**Minimum optical phonon frequency, density and volume per atom of crystals of three elements**

We used SIESTA 5.4.2 with vdW-DF-C09 to calculate the minimum optical phonon frequency, density and volume per atom of 9 crystals of three elements, and the table summarizes what came out.

\begin{tabular}{lrrr}
\hline
crystal & min. optical phonon at Γ (cm⁻¹) & density (g/cm³) & volume per atom (Å³) \\
\hline
B2SbN (P-6m2) & -362.8 & 4.41 & 14.81 \\
B2PN (P-6m2) & -299.8 & 2.35 & 11.79 \\
CaSiF6 (Fm-3m) & -39.7 & 2.48 & 15.26 \\
RbCdCl3 (cubic perovskite) & 38.4 & 3.62 & 27.90 \\
SrAuAs (P6\_3/mmc) & 41.5 & 8.16 & 24.39 \\
NiPdTe4 (P2/m) & 82.5 & 7.95 & 23.53 \\
HfVN2 (Pmmn) & 143.6 & 10.71 & 9.98 \\
HfTiN2 (Pmmn) & 149.7 & 10.07 & 10.49 \\
V2RuRe (Heusler) & 167.9 & 11.99 & 13.47 \\
\hline
\end{tabular}

The highest minimum optical phonon frequency in the table belongs to V2RuRe, at 167.9 cm⁻¹, while B2SbN has the lowest, at -362.8 cm⁻¹. On the whole, crystals with a higher minimum optical phonon frequency also tend to have a higher density, although the trend is not without exceptions. CaSiF6 and B2SbN run against this tendency. Although the minimum optical phonon frequency of CaSiF6 is higher, -39.7 cm⁻¹ as against -362.8 cm⁻¹, its density (2.48 g/cm³) is lower than that of B2SbN (4.41 g/cm³).

For reading the phonon table, a negative frequency is the usual way of writing an imaginary one, and it tells us that the structure is not stable in the form considered here.